**Crystals that contain gallium and their computed effective hole mass and density**

For 7 crystals that contain gallium, we calculated effective hole mass and density with PBEsol as implemented in VASP, and the results are collected below.

| crystal | structure | hole mass (mₑ) | density (g/cm³) |
|---|---|---|---|
| AlGa4As3P2 | R3m | 0.16 | 4.541 |
| GaAlAs2 | Pmc2_1 | 0.18 | 4.488 |
| Al4GaP5 | Cm | 0.32 | 2.707 |
| Sc5AlGaN7 | Cm | 0.46 | 4.707 |
| Sc2Al2GaP5 | Imm2 | 0.51 | 2.760 |
| Ca2GaCuTe4 | I-42m | 1.00 | 4.415 |
| Ga4SnO8 | C2/m | 2.87 | 5.763 |

The highest density in the table belongs to Ga4SnO8 (5.763 g/cm³), the lowest to Al4GaP5 (2.707 g/cm³). The density and the effective hole mass appear to vary independently across this table. Among the crystals that contain phosphorus, 3 in number, the mean density is 3.336 g/cm³. For the other crystals it is 4.843 g/cm³.